# Point defects in crystals that contain tellurium: maximum atomic spin moment, change in volume per atom and distance to the site's neighbours

Ran 9 point defects in crystals that contain tellurium in the unnamed plane-wave code with r2SCAN. The table lists the resulting maximum atomic spin moment, change in volume per atom and distance to the site's neighbours.

| crystal | crystal structure | defect | max. spin moment of an atom (μB) | change in volume (%) | mean distance to neighbours (Å) |
|---|---|---|---|---|---|
| GeTe | R3m | 12.5% Cr | 3.98 | -3.85 | 2.9348 |
| HgTe | P3_221 | V-doped, cell of 24 atoms | 2.70 | -2.77 | 2.7910 |
| MgTe | wurtzite | Co-doped, cell of 48 atoms | 2.46 | -0.84 | 2.6417 |
| Cs2MnTe2 | C2/c | Fe-doped, cell of 30 atoms | 4.35 | -0.43 | 2.7103 |
| In2CuAgTe2Se2 | C2 | Bi-doped, cell of 32 atoms | 0.22 | 0.38 | 2.8246 |
| Ga2TeS2 | I4_1md | Ge-doped, cell of 30 atoms | 0.19 | 0.46 | 2.5163 |
| CrIn2TeO8 | Cmmm | F-doped, cell of 24 atoms | 2.48 | 0.90 | 2.0130 |
| ZnAg2SiTe4 | I-4 | 12.5% Sb | 0.12 | 1.28 | 2.8647 |
| ZnTe | wurtzite | Hf-doped, cell of 36 atoms | 1.02 | 1.61 | 2.8018 |

Hf-doped ZnTe has the largest change in volume per atom in the table, 1.61 %. GeTe with 12.5% Cr has the smallest, -3.85 %. As change in volume per atom goes up, maximum atomic spin moment mostly goes down. A few rows do not fit. Not all pairs follow. For Fe-doped Cs2MnTe2, change in volume per atom is -0.43 % and maximum atomic spin moment is 4.35 μB. For V-doped HgTe, change in volume per atom is -2.77 % and maximum atomic spin moment is 2.70 μB. So the larger change in volume per atom comes with the larger maximum atomic spin moment here.